## Degree of spin polarisation near the Fermi level, maximum atomic spin moment and density of states near the Fermi level for crystals that contain cobalt: calculated values

We computed degree of spin polarisation near the Fermi level, maximum atomic spin moment and density of states near the Fermi level with LDA in SIESTA 5.4.2 for 12 crystals that contain cobalt, and the table gives the results. The geometries come from an earlier relaxation with r2SCAN. The mean atomic mass column is not a result of the calculations but follows from the formula.

| crystal | structure | degree of spin polarisation (%) | mean atomic mass (u) | max. spin moment of an atom (μB) | DOS within 0.2 eV of the Fermi level (states/eV per atom) |
|---|---|---|---|---|---|
| ZrCoF6 | Fm-3m | 100.00 | 33.0 | 2.7 | 0.924 |
| FeCo4Ni4 | I4/mmm | 66.11 | 58.5 | 2.6 | 1.075 |
| Sr2CoWO6 | I4/m | 97.54 | 51.4 | 2.5 | 0.485 |
| CsCoCl3 | P6_3/mmc | 99.87 | 59.6 | 2.4 | 0.960 |
| CoCu2PbSe4 | I-42m | 27.42 | 88.6 | 1.8 | 0.699 |
| Co6NiPd | Pmm2 | 68.63 | 64.8 | 1.7 | 1.024 |
| Co6NiPt | P-6m2 | 53.55 | 75.9 | 1.7 | 0.752 |
| Co3NiRu | R3m | 37.30 | 67.3 | 1.6 | 1.359 |
| Co3C | R-3c | 58.20 | 47.2 | 0.8 | 1.325 |
| CoPtMo2 | P3m1 | 6.21 | 111.5 | 0.8 | 1.050 |
| TaAlCo2 | Heusler | 8.14 | 81.4 | 0.6 | 0.930 |
| V2Co4Si3Ge | Amm2 | 17.95 | 49.5 | 0.5 | 0.901 |

Of all entries, ZrCoF6 has the largest maximum atomic spin moment, at 2.7 μB, and V2Co4Si3Ge the smallest, at 0.5 μB. The degree of spin polarisation near the Fermi level and the maximum atomic spin moment tend to go up together: where the degree of spin polarisation near the Fermi level is higher, the maximum atomic spin moment is mostly larger as well.

Look at Co3C and CoCu2PbSe4 to see that the rule is not strict: Co3C has a higher degree of spin polarisation near the Fermi level (58.20 % against 27.42 %), but a smaller maximum atomic spin moment (0.8 μB against 1.8 μB). The same thing happens with CsCoCl3 and FeCo4Ni4. Here CsCoCl3 has the higher degree of spin polarisation near the Fermi level, 99.87 % against 66.11 %, yet its maximum atomic spin moment is smaller: 2.4 μB for CsCoCl3 and 2.6 μB for FeCo4Ni4.

These calculations say nothing about whether every crystal here can actually be made. Some are known only on paper.